Outward shift of the neighbours, defect formation energy and density of states near the Fermi level in point defects in crystals that contain silicon

This table holds outward shift of the neighbours, defect formation energy and density of states near the Fermi level of 14 point defects in crystals that contain silicon. Each value is a PBE result from VASP 6.6.1.

| crystal | crystal structure | defect | mean outward shift of neighbours (Å) | defect formation energy (eV) | DOS within 0.4 eV of the Fermi level (states/eV per atom) |
|---|---|---|---|---|---|
| Cr3Si | Pm-3n | Si-on-Cr antisite, cell of 32 atoms | 0.006 | 0.485 | 0.727 |
| TaSiC2 | P3m1 | Si vacancy (site 1 of 2), +1.5% biaxial strain in the (0001) plane, cell of 31 atoms | 0.224 | 5.503 | 0.366 |
| TaSiSnC | Pmm2 | Si-on-C antisite, cell of 32 atoms | 1.053 | -3.954 | 0.363 |
| NbWSi4 | C2/m | Si vacancy (next to 2 Nb, 5 Si and 3 W), cell of 35 atoms | -0.021 | 2.970 | 0.358 |
| TiTaSi4 | F222 | Ti-on-Ta antisite, cell of 36 atoms | -0.025 | -0.348 | 0.285 |
| CoNiSi4 | R-3m | Ni vacancy, cell of 23 atoms | -0.069 | 2.669 | 0.281 |
| PdPtSi2 | Pmn2_1 | Pd-on-Pt antisite, cell of 32 atoms | -0.004 | 0.284 | 0.280 |
| HfTiSi4 | Amm2 | Ti vacancy, −2.4% biaxial strain in the (010) plane, cell of 29 atoms | -0.096 | 2.480 | 0.260 |
| SiGeSn2 | P3m1 | Sn vacancy (next to 1 Ge and 3 Sn), cell of 35 atoms | -0.553 | -0.027 | 0.257 |
| Si3Ge5Sn2 | R3m | Ge vacancy (site 5 of 5), cell of 29 atoms | -0.536 | 1.217 | 0.243 |
| Si5Ge2C | Pm | Si vacancy (site 3 of 5), cell of 31 atoms | 0.250 | 1.575 | 0.236 |
| Co3NiSi8 | Pm-3m | Ni-on-Co antisite, cell of 24 atoms | 0.027 | 0.199 | 0.231 |
| Si7C | Amm2 | C vacancy, cell of 31 atoms | 0.069 | 0.992 | 0.210 |
| Si3Sn | P-6m2 | Si vacancy (next to 1 Si and 3 Sn), cell of 31 atoms | -0.318 | 1.036 | 0.205 |

- Sorting by density of states near the Fermi level does not bring out any clear order in defect formation energy.
- 5.503 eV for the Si vacancy in TaSiC2 is the highest defect formation energy listed. The lowest is -3.954 eV, for the Si-on-C antisite in TaSiSnC.
- The Si vacancy in TaSiC2 and the Si-on-C antisite in TaSiSnC have nearly the same density of states near the Fermi level, 0.366 states/eV per atom and 0.363 states/eV per atom. Their defect formation energy differs clearly: 5.503 eV against -3.954 eV.

Energies are for neutral defects, with atoms taken from or given to the pure elements.